The table below lists the calculated formation energies of 8 crystals that contain copper, obtained with PBE in CP2K. Only the mean atomic mass was obtained without calculation, simply from the formula.

| crystal | structure | formation energy (eV/atom) | mean atomic mass (u) |
|---|---|---|---|
| GaNi2Cu2Ag3 | Pmmm | 0.06 | 79.73 |
| ZrCu | Cmcm | -0.14 | 77.39 |
| LiHf4CuS8 | F-43m | -1.50 | 74.35 |
| MgCu3 | Cmmm | -0.01 | 53.74 |
| Al3CoCu2 | Fmm2 | -0.08 | 44.50 |
| Al5Ni2Cu3 | P4/mmm | -0.36 | 44.29 |
| ScCuSO | Pmm2 | -1.65 | 39.14 |
| Al3Cu | P6_3/mmc | 0.01 | 36.12 |

No clear connection between formation energy and mean atomic mass can be read from these values. At the top of the range stands GaNi2Cu2Ag3, with a formation energy of 0.06 eV/atom. At the bottom stands ScCuSO, with -1.65 eV/atom.

As for making these crystals, the calculations leave the question open. Some of them exist only on paper.